## Density of states near the Fermi level and work function of films with (010) faces

9 films with (010) faces, density of states near the Fermi level and work function. All values calculated with PBE in Quantum ESPRESSO 7.5. All crystal structures come from a prior relaxation with PBEsol.

| crystal | crystal structure | film | DOS within 0.2 eV of the Fermi level (states/eV per atom) | work function (eV) |
|---|---|---|---|---|
| HfTa3(010) | Cmmm | 7.1 Å | 1.6 | 4.6 |
| Ag3O4(010) | P2_1/c | 4.6 Å | 0.8 | 6.3 |
| Co3Te4Se2(010) | – | 9 Å, Se at the surface | 0.8 | 5.0 |
| TiIrSi2(010) | P2_1/m | 8.0 Å | 0.6 | 4.8 |
| Ni2SiGe(010) | P2_1/m | 3.4 Å | 0.6 | 4.6 |
| TiSi2(010) | Fddd | 10.2 Å | 0.6 | 4.6 |
| RuWO4(010) | – | 14 Å, O at the surface | 0.4 | 5.2 |
| WP2(010) | Cmc2_1 | 11.1 Å | 0.4 | 4.9 |
| PtSi(010) | Pnma | 9.0 Å | 0.4 | 5.0 |

The data show no clear dependence of work function on density of states near the Fermi level.